**Crystals that contain germanium: minimum direct gaps**

The numbers in this table are calculated, not measured: minimum direct gaps for 9 crystals that contain germanium, from HSE06 runs in VASP 6.6.1. Structures come from an earlier relaxation with rev-vdW-DF2. The mean atomic mass doesn't depend on the calculations at all. It follows from the formula.

| crystal | minimum direct gap (eV) | mean atomic mass (u) |
|---|---|---|
| Ge2BiSbSe5 (P3m1) | 0.6 | 97 |
| Sc2Ge2Se5 (P-3m1) | 1.2 | 70 |
| GeBiSbTe4 (C2/m) | 0.7 | 131 |
| GeO (Pnma) | 2.4 | 44 |
| Y2Ge2Te5 (P-3m1) | 1.3 | 107 |
| GeBi3SbTe7 (P3m1) | 0.6 | 143 |
| GeBi2Se4 (R3m) | 0.5 | 115 |
| CaGeCl4 (P4/nmm) | 4.3 | 42 |
| Ge2SeS (P2_1/m) | 1.6 | 64 |

In most cases the crystal with the higher mean atomic mass has the smaller minimum direct gap. Not every pair follows it. For GeBiSbTe4 the mean atomic mass is 131 u and for Ge2BiSbSe5 it is 97 u, but the minimum direct gap of GeBiSbTe4 (0.7 eV) is larger than that of Ge2BiSbSe5 (0.6 eV).

CaGeCl4 comes out with the largest minimum direct gap, 4.3 eV. The smallest minimum direct gap belongs to GeBi2Se4, at 0.5 eV. If we group the 4 crystals that contain bismuth on their own, their minimum direct gap averages 0.6 eV. The others average 2.2 eV.